Calculated density of states near the Fermi level, mean nearest-neighbour distance and density for crystals of space group Pm-3

For 14 crystals of space group Pm-3, the density of states near the Fermi level, mean nearest-neighbour distance and density were calculated with PBE using VASP 6.6.1, and the table gives the results.

| crystal | DOS within 0.2 eV of the Fermi level (states/eV per atom) | mean nearest-neighbour distance (Å) | density (g/cm³) |
|---|---|---|---|
| Mn6AlIn | 1.48 | 2.2552 | 7.85 |
| V6FeGe | 0.96 | 2.3702 | 6.92 |
| V6GaPb | 1.61 | 2.4033 | 8.15 |
| V6RuGe | 0.91 | 2.4340 | 7.35 |
| GaMo6P | 0.44 | 2.5110 | 9.45 |
| NiRhMo6 | 1.25 | 2.5204 | 10.18 |
| GaMo6Bi | 0.54 | 2.5472 | 10.76 |
| GaMo6As | 0.47 | 2.5532 | 9.80 |
| GaMo6Sb | 0.52 | 2.5567 | 9.93 |
| AlPtW6 | 0.43 | 2.5593 | 17.38 |
| Ta6ZnNi | 1.41 | 2.6242 | 14.82 |
| Ta6SnPb | 1.12 | 2.7349 | 15.32 |
| Lu6CdAu | 1.22 | 3.0277 | 10.91 |
| Lu6InAu | 1.12 | 3.0400 | 10.89 |

Where the density is higher, the mean nearest-neighbour distance is usually larger too. AlPtW6 and Lu6InAu run against this tendency: AlPtW6 has the higher density (17.38 g/cm³ against 10.89 g/cm³), yet its mean nearest-neighbour distance is smaller, 2.5593 Å against 3.0400 Å. The mean nearest-neighbour distance ranges from 2.2552 Å for Mn6AlIn to 3.0400 Å for Lu6InAu. Replacing one element by the next heavier one in its group does not shift the mean nearest-neighbour distance steadily: GaMo6P 2.5110 Å, GaMo6As 2.5532 Å, GaMo6Sb 2.5567 Å, GaMo6Bi 2.5472 Å.